What follows is a table of density of states near the Fermi level, mean nearest-neighbour distance and formation energy for 7 crystals of space group P-4m2, computed with LDA in the unnamed code. Only the mean atomic mass is not a calculated value here. It is taken from the formula of each crystal.

| crystal | DOS within 0.2 eV of the Fermi level (states/eV per atom) | mean nearest-neighbour distance (Å) | mean atomic mass (u) | formation energy (eV/atom) |
|---|---|---|---|---|
| MnCoNi3Pt3 | 1.43 | 2.542 | 109.40 | -0.0884 |
| TlCuSnN2 | 0.21 | 2.256 | 82.93 | 0.5801 |
| MnCoNi3Pd3 | 1.49 | 2.534 | 76.15 | 0.0564 |
| TiTlCuN2 | 0.21 | 2.146 | 68.76 | -0.4543 |
| CaHfNi2C2 | 0.47 | 1.982 | 60.00 | -0.3210 |
| Cr2SeO | 0.57 | 2.038 | 49.74 | -0.5272 |
| HfVO4 | 0.31 | 1.965 | 48.90 | -3.0671 |

- TlCuSnN2 has the highest formation energy in the table, at 0.5801 eV/atom. The lowest formation energy belongs to HfVO4, at -3.0671 eV/atom.
- The formation energy and the mean atomic mass mostly move together in this table, with a higher formation energy usually meaning a higher mean atomic mass.
- The tendency does not hold for TlCuSnN2 and MnCoNi3Pt3. Although TlCuSnN2 has a higher formation energy (0.5801 eV/atom against -0.0884 eV/atom), its mean atomic mass (82.93 u) is lower than that of MnCoNi3Pt3 (109.40 u).